Calculated mean nearest-neighbour distance and band gap of crystals that contain oxygen

This table holds calculated mean nearest-neighbour distance and band gap for 13 crystals that contain oxygen. I ran the calculations in GPAW 26.7.0 at the PBE+D3 level.

```
crystal     structure  mean nearest-neighbour distance (Å)  band gap (eV)
MgO       zinc blende                                1.987           3.58
LiAlO2         P4/mmm                                1.868           3.79
GeO2           P6_222                                1.763           2.90
Cs2HgO2        I4/mmm                                2.354           2.18
MgO         rock salt                                2.107           4.75
Li2O     antifluorite                                1.991           5.00
K2HgO2         I4/mmm                                2.252           2.21
SrO         rock salt                                2.581           3.37
LiGaO2         P4/mmm                                1.949           0.59
Mg3ZnO4         Pm-3m                                2.119           2.28
MgZnO2          P-4m2                                1.982           1.95
GeO2         I4_1/amd                                1.889           2.10
SiAs2O7        P6_3/m                                1.719           3.00
```

No crystal here has a mean nearest-neighbour distance above that of SrO (2.581 Å) or below that of SiAs2O7 (1.719 Å). I see no clear relation between the band gap and the mean nearest-neighbour distance in this table.